Table of lattice parameter c, volume per atom and density for 8 crystals of space group P-62m. The calculations were done in the unnamed code with HISS. The mean atomic mass is not a calculated result. It follows directly from the formula.

```
crystal  c (Å)  mean atomic mass (u)  volume per atom (Å³)  density (g/cm³)
ZrTiSi    3.70                    56                  17.3              5.3
TiNbSi    3.56                    56                  15.5              6.0
NbMoSi    3.31                    72                  15.0              8.0
HfTiSi    3.66                    85                  16.9              8.3
TiTaSi    3.55                    86                  15.4              9.2
Fe5Co     3.92                    56                   9.8              9.6
HfMoSi    3.40                   101                  16.3             10.3
TaMoSi    3.29                   102                  15.0             11.3
```

Roughly speaking, mean atomic mass runs against lattice parameter c: a larger lattice parameter c mostly goes with a lower mean atomic mass. Compare TiTaSi with NbMoSi: lattice parameter c is 3.55 Å and 3.31 Å, mean atomic mass is 86 u and 72 u. So TiTaSi has the larger lattice parameter c but the higher mean atomic mass. If we group the 3 crystals that contain molybdenum on their own, their lattice parameter c averages 3.33 Å. The others average 3.68 Å.